### Computed band gaps for crystals that contain nitrogen

For 10 crystals that contain nitrogen, the band gaps were calculated with LDA using GPAW with local orbitals. The results are tabulated below. The crystal structures had been relaxed with PBEsol before these calculations. The column for mean atomic mass came from the chemical formula alone, not from any calculation.

| crystal | structure | mean atomic mass (u) | band gap (eV) |
|---|---|---|---|
| Co4N | Pm-3m | 50 | 0.00 |
| GaIn2BN4 | Pm | 46 | 0.77 |
| NaSe3N | R-3c | 55 | 0.00 |
| SiGeN2O | Cm | 29 | 3.79 |
| Sc2InN3 | P-3m1 | 41 | 0.92 |
| V3N | P-6m2 | 42 | 0.00 |
| BeSiN2 | Pna2_1 | 16 | 5.37 |
| Cd3N | P-6m2 | 88 | 0.00 |
| Si5GeN8 | R-3m | 23 | 2.29 |
| NaS3N | R-3c | 27 | 0.00 |

In most cases, a crystal with a larger band gap showed a lower mean atomic mass. GaIn2BN4 and NaS3N were one exception. Although GaIn2BN4 had the larger band gap (0.77 eV, against 0.00 eV for NaS3N), its mean atomic mass of 46 u was higher than the 27 u of NaS3N. Averaged over the 3 crystals that contain silicon, the band gap was 3.82 eV, against 0.24 eV for the rest.